# Crystals that contain aluminium and their band gaps

We calculated the band gaps of 8 crystals that contain aluminium with rSCAN, using VASP, and collected the results in the table. Before these calculations, the structures had been relaxed with a different method, HSE06. The mean atomic mass column needs no calculation of the crystal. The formula fixes it.

| crystal | structure | mean atomic mass (u) | band gap (eV) |
|---|---|---|---|
| AlGa2Cd3Sb3Te3 | Cm | 104.31 | 0.59 |
| Al2GaCd3Sb3Te3 | Cm | 100.75 | 0.99 |
| AlCdSbTe | R3m | 97.19 | 1.40 |
| Al2Ag2TeSe3 | C2 | 79.28 | 1.64 |
| ZnAl4As4Se | R3m | 55.20 | 1.81 |
| LuAl2BiO6 | P4/mmm | 53.39 | 3.40 |
| LaLuAl2O6 | P4/mmm | 46.38 | 3.79 |
| LuYAl2O6 | P4/mmm | 41.38 | 3.50 |

Among these crystals, AlGa2Cd3Sb3Te3 has the smallest band gap (0.59 eV) and LaLuAl2O6 the largest (3.79 eV). There is a clear tendency in the table. Crystals whose band gap is larger usually have a mean atomic mass that is lower.

One pair that goes against it is LaLuAl2O6 (band gap 3.79 eV, mean atomic mass 46.38 u) and LuYAl2O6 (band gap 3.50 eV, mean atomic mass 41.38 u). LaLuAl2O6 has the larger band gap, yet its mean atomic mass is higher. Averaged over the 3 crystals that contain oxygen, the band gap is 3.56 eV. The remaining crystals average 1.29 eV.